# Crystals that contain barium and their transverse speed of sound, mean nearest-neighbour distance and longitudinal speed of sound

This page gathers transverse speed of sound, mean nearest-neighbour distance and longitudinal speed of sound for 8 crystals that contain barium. None of these numbers are measured. They come from PET-OMAD-S calculations run in UPET.

| crystal | structure | transverse speed of sound (km/s) | mean nearest-neighbour distance (Å) | longitudinal speed of sound (km/s) |
|---|---|---|---|---|
| Ba3ZnCd2 | P-3m1 | 1.6 | 3.54 | 2.7 |
| BaSrCu4O4 | I-4m2 | 2.0 | 1.97 | 4.3 |
| Ba2CaBiN | P4/mmm | 2.3 | 2.82 | 3.7 |
| BaAl2Ga2 | Fmmm | 2.3 | 2.81 | 4.1 |
| BaZrS3 | Pnma | 2.5 | 2.63 | 4.5 |
| BaCa2BiN | P4/mmm | 2.6 | 2.73 | 4.2 |
| BaSr3S4 | Pm-3m | 2.8 | 3.04 | 4.8 |
| BaSrNbAlO6 | F-43m | 4.1 | 2.11 | 7.1 |

If you compare pairs of crystals, the one with the higher transverse speed of sound mostly also has the higher longitudinal speed of sound. Compare Ba2CaBiN with BaSrCu4O4: Ba2CaBiN has a higher transverse speed of sound (2.3 km/s versus 2.0 km/s), and still its longitudinal speed of sound of 3.7 km/s is lower than the 4.3 km/s of BaSrCu4O4. Averaged over the 3 crystals that contain strontium, the transverse speed of sound is 3.0 km/s, compared with 2.3 km/s for the rest. The transverse speed of sound ranges from 1.6 km/s for Ba3ZnCd2 up to 4.1 km/s for BaSrNbAlO6.